Using VASP with r2SCAN+D3(BJ), we calculated the volume per atom, minimum direct gap and formation energy of 13 crystals that contain tungsten. The table summarises these values.

| crystal | volume per atom (Å³) | minimum direct gap (eV) | formation energy (eV/atom) |
|---|---|---|---|
| WMo3S8 (Cm) | 17.85 | 1.642 | -1.04 |
| W2SeS3 (P2/m) | 18.62 | 1.618 | -0.89 |
| W2SeS3 (Pmn2_1) | 18.62 | 1.615 | -0.89 |
| W5Se4S6 (Cm) | 19.02 | 1.542 | -0.83 |
| WSeS (R3m) | 19.21 | 1.839 | -0.79 |
| WMoTeS3 (Cm) | 19.88 | 1.387 | -0.79 |
| W4TeSe4S3 (P3m1) | 20.08 | 0.805 | -0.65 |
| WMoSe4 (C2/m) | 20.51 | 1.445 | -0.69 |
| WMoSe4 (Pmma) | 20.51 | 1.338 | -0.68 |
| Cu2WS4 (I-42m) | 20.90 | 1.962 | -0.57 |
| WMoTe2Se2 (P3m1) | 22.89 | 1.191 | -0.41 |
| WSe3 (P4/ncc) | 28.57 | 0.598 | -0.13 |
| WSe3 (P-42_1m) | 35.51 | 0.861 | -0.01 |

There is a general tendency for the formation energy to be higher in crystals whose volume per atom is larger. An exception appears with WMoSe4 (C2/m) and W4TeSe4S3. The formation energy of WMoSe4 (C2/m) is lower (-0.69 eV/atom, against -0.65 eV/atom for W4TeSe4S3), even though WMoSe4 (C2/m) has the larger volume per atom (20.51 Å³, against 20.08 Å³). For the volume per atom, the two extremes are WSe3 (P-42_1m), at 35.51 Å³, and WMo3S8, at 17.85 Å³.